We ran PBE0 calculations in VASP for 16 crystals that contain nitrogen, and the table gives their band gaps. Structural relaxation was done beforehand, with PBEsol. The column for mean atomic mass is taken from the formula, not from the calculations.

\begin{tabular}{lrrr}
\hline
crystal & structure & band gap (eV) & mean atomic mass (u) \\
\hline
TaNb3N4 & Pmm2 & 0.000 & 64.46 \\
ScAl4InN6 & Cm & 4.891 & 29.31 \\
ScAl2N3 & P3m1 & 4.941 & 23.49 \\
YScAl4N6 & Cm & 4.634 & 27.15 \\
AlGa2P2N & P3m1 & 0.522 & 40.40 \\
YSc4GaN6 & P4mm & 1.703 & 35.21 \\
Ge2SiN4 & Pm & 5.207 & 32.77 \\
YAlInN3 & P2\_1 & 3.913 & 45.45 \\
Si3N4 & Fd-3m & 5.508 & 20.04 \\
Ca3BiN & Pm-3m & 1.650 & 68.64 \\
GaIn3N4 & P-43m & 1.687 & 58.78 \\
BaC2S2N2 & C2/c & 5.792 & 36.21 \\
MgSiN2 & Pna2\_1 & 6.270 & 20.10 \\
Mg3ZnSi4N8 & P1 & 5.947 & 22.67 \\
TiSiN2O & Cm & 4.199 & 23.99 \\
Cu4BrN & P-43m & 2.715 & 58.02 \\
\hline
\end{tabular}

Crystals with a higher mean atomic mass mostly have a smaller band gap. BaC2S2N2 and TiSiN2O go against this. The mean atomic mass is 36.21 u for BaC2S2N2 and 23.99 u for TiSiN2O, while the band gap is 5.792 eV for BaC2S2N2 and 4.199 eV for TiSiN2O, so BaC2S2N2 has the larger band gap despite its higher mean atomic mass. Of the crystals in the table, 3 contain gallium. Their mean band gap is 1.304 eV, and that of the others is 4.282 eV.